The table lists the distance to the site's neighbours and change in volume per atom of 10 point defects in crystals that contain oxygen, calculated with CHGNet 0.3.0 in the chgnet package.

<table>
<tr><th>crystal</th><th>crystal structure</th><th>defect</th><th>mean distance to neighbours (Å)</th><th>change in volume (%)</th></tr>
<tr><td>Li2TaNbO6</td><td>R3</td><td>Ti-doped, cell of 40 atoms</td><td>2.0128</td><td>−0.46</td></tr>
<tr><td>HfMnO3</td><td>R3c</td><td>Ga-doped, cell of 40 atoms</td><td>2.0973</td><td>−0.29</td></tr>
<tr><td>Rh2O3</td><td>R-3c</td><td>Pt-doped, cell of 40 atoms</td><td>2.0722</td><td>0.41</td></tr>
<tr><td>LiNbO3</td><td>R3c</td><td>25% Ru</td><td>2.1485</td><td>0.64</td></tr>
<tr><td>AlCuO2</td><td>R-3m</td><td>Mn-doped, cell of 28 atoms</td><td>1.9746</td><td>0.69</td></tr>
<tr><td>SrCu2O3</td><td>Cmmm</td><td>5.56% F</td><td>2.1330</td><td>0.87</td></tr>
<tr><td>LaYO3</td><td>P3m1</td><td>25% Ca</td><td>2.3357</td><td>0.97</td></tr>
<tr><td>SrRuP2O8</td><td>C2/m</td><td>Ge-doped, cell of 36 atoms</td><td>1.7755</td><td>1.08</td></tr>
<tr><td>RuO2</td><td>rutile</td><td>6.25% F</td><td>2.1135</td><td>1.11</td></tr>
<tr><td>Fe3O4</td><td>Fd-3m</td><td>Ga-doped, cell of 28 atoms</td><td>1.8961</td><td>1.17</td></tr>
</table>

The distance to the site's neighbours does not follow the change in volume per atom in any evident way in this table. Highest value of change in volume per atom: Ga-doped Fe3O4, 1.17 %. Lowest value: Ti-doped Li2TaNbO6, −0.46 %.